Consider 15 films that contain selenium. For each of them, electron affinity, band gap and ionisation energy were calculated with r2SCAN+rVV10, using VASP, and the results are collected in the table. Before these calculations, all structures were relaxed with a different method, PBEsol.

```
crystal	crystal structure	film	electron affinity (eV)	band gap (eV)	ionisation energy (eV)
Rb2Se(111)	antifluorite	18.4 Å	1.06	2.145	3.203
CsInSe3(100)	P2_1/c	8.0 Å	2.73	2.198	4.929
Pb4TeSe2S(100)	I4/mmm	6.2 Å	3.02	1.313	4.330
Be3Te2Se(110)	–	12 Å, Se at the surface	3.41	2.020	5.427
CdPbTeSe(11-20)	R3m	4.3 Å	3.44	1.821	5.258
Pb4Se3S(110)	P4/mmm	15.1 Å	3.65	0.869	4.515
Pb5Te4Se(11-20)	R-3m	9.0 Å	3.83	1.080	4.908
Ge2SnSe2S(11-20)	P3m1	7.9 Å	3.99	0.956	4.944
NiTeSe(11-20)	P3m1	3.7 Å	4.31	0.151	4.465
GaCuSeS(11-20)	P3m1	7.7 Å	4.34	0.956	5.294
Bi2Se3(100)	Pnma	5.8 Å	4.39	1.266	5.652
Hg2TeSe(11-20)	R3m	11.2 Å	4.69	0.523	5.217
Cd2SeS(110)	P4/mmm	11.1 Å	4.89	0.474	5.365
Zr3Hf3Se4O8(001)	–	8 Å, Se at the surface	4.90	1.893	6.797
TaSeN(001)	P2_1/c	11.2 Å	5.54	0.295	5.837
```

Of all entries, Zr3Hf3Se4O8(001) shows the highest ionisation energy (6.797 eV), while Rb2Se(111) shows the lowest (3.203 eV). Next, set electron affinity against ionisation energy. On the whole, the crystals with a larger electron affinity are those with a higher ionisation energy. Against the tendency, NiTeSe(11-20) combines a larger electron affinity than Be3Te2Se(110) (4.31 eV against 3.41 eV) with an ionisation energy that is lower (4.465 eV against 5.427 eV).